## Calculated volume per atom and density for crystals of space group Pmmm that contain oxygen

I ran PET-OMat-S calculations in UPET 0.3.1 on 15 crystals of space group Pmmm that contain oxygen, and the table below collects their volume per atom and density. The mean atomic mass needs no calculation. It is fixed by the formula.

<table>
<tr><th>crystal</th><th>volume per atom (Å³)</th><th>mean atomic mass (u)</th><th>density (g/cm³)</th></tr>
<tr><td>TiNb2VO8</td><td>11.62</td><td>34.38</td><td>4.91</td></tr>
<tr><td>Ba2Hf2SO5</td><td>16.70</td><td>74.37</td><td>7.40</td></tr>
<tr><td>BaSrMnCoO5</td><td>13.75</td><td>46.54</td><td>5.62</td></tr>
<tr><td>HfNbV2O8</td><td>11.61</td><td>41.77</td><td>5.98</td></tr>
<tr><td>BaSrZrTiO6</td><td>13.77</td><td>46.00</td><td>5.55</td></tr>
<tr><td>ZrHfTi2O8</td><td>11.85</td><td>41.12</td><td>5.76</td></tr>
<tr><td>BaSrTiVO6</td><td>12.54</td><td>41.98</td><td>5.56</td></tr>
<tr><td>SiSn3O8</td><td>11.50</td><td>42.68</td><td>6.16</td></tr>
<tr><td>HfTiNbVO8</td><td>11.68</td><td>41.52</td><td>5.90</td></tr>
<tr><td>Hf3GeO8</td><td>12.05</td><td>61.34</td><td>8.45</td></tr>
<tr><td>SrCaTaVO6</td><td>12.79</td><td>45.56</td><td>5.91</td></tr>
<tr><td>BaSrCoNiO5</td><td>13.50</td><td>46.95</td><td>5.78</td></tr>
<tr><td>Mg2Zn3CdO6</td><td>10.70</td><td>37.76</td><td>5.86</td></tr>
<tr><td>BaZrHfPbO6</td><td>14.76</td><td>71.02</td><td>7.99</td></tr>
<tr><td>CaFeO2</td><td>12.60</td><td>31.98</td><td>4.21</td></tr>
</table>

As a rule, the volume per atom is larger where the mean atomic mass is higher, with some exceptions. I note an exception in SiSn3O8 and CaFeO2. The mean atomic mass is 42.68 u for SiSn3O8 and 31.98 u for CaFeO2, and the volume per atom is 11.50 Å³ and 12.60 Å³, so the volume per atom of SiSn3O8 is smaller.

The crystals that contain barium, 6 in number, average 14.17 Å³ in volume per atom, while the rest average 11.82 Å³. Of all entries, Ba2Hf2SO5 shows the largest volume per atom, 16.70 Å³. At the other end is Mg2Zn3CdO6, with 10.70 Å³.